## Calculated Young's modulus and bulk modulus of crystals that contain nitrogen

For 14 crystals that contain nitrogen, we calculated Young's modulus and bulk modulus with MACE-MPA-0, using MACE. The results are given in the following table.

| crystal | structure | Young's modulus (GPa) | bulk modulus (GPa) |
|---|---|---|---|
| Ga2B3P3N2 | Cm | 91.9 | 73.32 |
| Ti8C3N | C222 | 240.2 | 166.63 |
| Ta2Nb4C3N3 | Pm | 309.6 | 327.78 |
| Y2Sc2AlN5 | R3m | 292.8 | 184.88 |
| TaW2MoN4 | P-3m1 | 483.1 | 423.16 |
| Hf4CN | I-4m2 | 231.1 | 170.26 |
| Al3Ga2SbN6 | Cm | 189.1 | 143.32 |
| NbCr3N4 | P4/mmm | 145.2 | 169.86 |
| Nb2VCN2 | Immm | 299.3 | 246.37 |
| Zr2Hf4C3N3 | C2/m | 351.3 | 257.93 |
| TaNb3N4 | Pmm2 | 396.8 | 343.01 |
| ScN | P6_3/mmc | 202.5 | 167.56 |
| AlGa2InAs2N2 | Pm | 86.3 | 75.53 |
| YAlIn2N4 | I-4 | 126.5 | 124.91 |

Of all entries, AlGa2InAs2N2 shows the lowest Young's modulus, 86.3 GPa, and TaW2MoN4 the highest, 483.1 GPa. When the crystals are compared pairwise, the one with the higher bulk modulus mostly has the higher Young's modulus too. Not every pair follows the rule. For NbCr3N4 the bulk modulus is 169.86 GPa and for Ti8C3N it is 166.63 GPa, yet the Young's modulus of NbCr3N4 (145.2 GPa) is lower than that of Ti8C3N (240.2 GPa). Among the entries, 3 contain tantalum. Their mean Young's modulus is 396.5 GPa, compared with 205.1 GPa for the rest.